# Crystals that contain selenium: volume per atom, minimum optical phonon frequency and density of states near the Fermi level

Each row is one of 8 crystals that contain selenium. The columns give the volume per atom, minimum optical phonon frequency and density of states near the Fermi level. These were calculated in CP2K with PBE.

```json
[
  {"crystal": "TaWSe8 (P422)", "volume per atom (Å³)": 23.3, "min. optical phonon at Γ (cm⁻¹)": -84.22, "DOS within 0.2 eV of the Fermi level (states/eV per atom)": 0.3},
  {"crystal": "Nb2Se5 (I4/mmm)", "volume per atom (Å³)": 40.4, "min. optical phonon at Γ (cm⁻¹)": -32.87, "DOS within 0.2 eV of the Fermi level (states/eV per atom)": 0.5},
  {"crystal": "Zn2PbSe2S (P-3m1)", "volume per atom (Å³)": 21.7, "min. optical phonon at Γ (cm⁻¹)": -117.81, "DOS within 0.2 eV of the Fermi level (states/eV per atom)": 0.1},
  {"crystal": "HfRuSe4 (P4/mmm)", "volume per atom (Å³)": 21.1, "min. optical phonon at Γ (cm⁻¹)": 75.76, "DOS within 0.2 eV of the Fermi level (states/eV per atom)": 0.3},
  {"crystal": "Hg2PbSe2S (P-3m1)", "volume per atom (Å³)": 25.3, "min. optical phonon at Γ (cm⁻¹)": -66.42, "DOS within 0.2 eV of the Fermi level (states/eV per atom)": 0.2},
  {"crystal": "Zn2SeS (R-3m)", "volume per atom (Å³)": 18.1, "min. optical phonon at Γ (cm⁻¹)": -117.30, "DOS within 0.2 eV of the Fermi level (states/eV per atom)": 0.2},
  {"crystal": "CdSnSeS (P4/mmm)", "volume per atom (Å³)": 24.6, "min. optical phonon at Γ (cm⁻¹)": -43.16, "DOS within 0.2 eV of the Fermi level (states/eV per atom)": 0.2},
  {"crystal": "ZnSnSe2 (R-3m)", "volume per atom (Å³)": 23.7, "min. optical phonon at Γ (cm⁻¹)": -108.79, "DOS within 0.2 eV of the Fermi level (states/eV per atom)": 0.1}
]
```

The density of states near the Fermi level and the minimum optical phonon frequency tend to rise together. A higher density of states near the Fermi level mostly goes with a higher minimum optical phonon frequency. One exception is TaWSe8. It has a higher density of states near the Fermi level than CdSnSeS (0.3 states/eV per atom against 0.2 states/eV per atom), but a lower minimum optical phonon frequency (-84.22 cm⁻¹ against -43.16 cm⁻¹). Look at the sign of each phonon frequency. A negative sign marks an imaginary frequency, and the structure is then not stable in this form.